**Table: distance to the site's neighbours, change in volume per atom and gap between filled and empty levels for point defects in crystals that contain oxygen**

The table below lists the distance to the site's neighbours, change in volume per atom and gap between filled and empty levels of 15 point defects in crystals that contain oxygen, which I calculated with r2SCAN+rVV10 in the unnamed plane-wave code.

\begin{tabular}{lrrrrr}
\hline
crystal & crystal structure & defect & mean distance to neighbours (Å) & change in volume (\%) & gap between filled and empty levels (eV) \\
\hline
ZrHf3O8 & P-4m2 & 16.7\% Si & 1.6677 & -2.66 & 4.87 \\
AlAgO2 & P6\_3/mmc & Cu-doped, cell of 32 atoms & 1.9442 & -1.26 & 1.64 \\
Mg3Zn2CdO6 & P31m & Li-doped, cell of 36 atoms & 1.9515 & -0.98 & 0.00 \\
Nb2O5 & C2/c & Au-doped, cell of 42 atoms & 1.9876 & -0.74 & 1.77 \\
PbO2 & Pa-3 & In-doped, cell of 24 atoms & 2.1812 & -0.59 & 0.00 \\
Sr4SnO6 & R-3c & Bi-doped, cell of 44 atoms & 2.2424 & 1.66 & 0.46 \\
ZnO & zinc blende & Pb-doped, cell of 32 atoms & 2.3096 & 3.58 & 1.57 \\
CrO3 & Ama2 & Cl-doped, cell of 32 atoms & 2.2304 & 4.00 & 0.07 \\
Ba2ZrO4 & I4/mmm & S-doped, cell of 35 atoms & 2.4604 & 4.07 & 3.29 \\
Ba2In2O5 & Ima2 & Se-doped, cell of 36 atoms & 2.5104 & 4.28 & 1.18 \\
YVO4 & I4\_1/a & P-doped, cell of 24 atoms & 2.1636 & 5.64 & 0.74 \\
SrO2 & Cmcm & 25\% Ba & 2.6438 & 5.97 & 2.83 \\
Mg2Zn3O5 & R3m & 20\% F & 2.1348 & 7.97 & 0.00 \\
SrBi2O4 & C2/m & S-doped, cell of 28 atoms & 2.4660 & 8.73 & 2.94 \\
YAlO3 & Pnma & 8.33\% P & 2.2793 & 9.05 & 0.00 \\
\hline
\end{tabular}

At one end of the range in change in volume per atom stands YAlO3 with 8.33% P with 9.05 %, at the other ZrHf3O8 with 16.7% Si with -2.66 %. On the whole, crystals with a larger distance to the site's neighbours also have a larger change in volume per atom, though the rule is not strict. Compare Pb-doped ZnO and Mg2Zn3O5 with 20% F. The distance to the site's neighbours is 2.3096 Å for Pb-doped ZnO and 2.1348 Å for Mg2Zn3O5 with 20% F, the change in volume per atom 3.58 % and 7.97 %. Here the crystal with the larger distance to the site's neighbours has the smaller change in volume per atom, contrary to the trend. A near match in distance to the site's neighbours, 2.3096 Å for Pb-doped ZnO and 2.2793 Å for YAlO3 with 8.33% P, does not carry over to the change in volume per atom, which is 3.58 % and 9.05 %.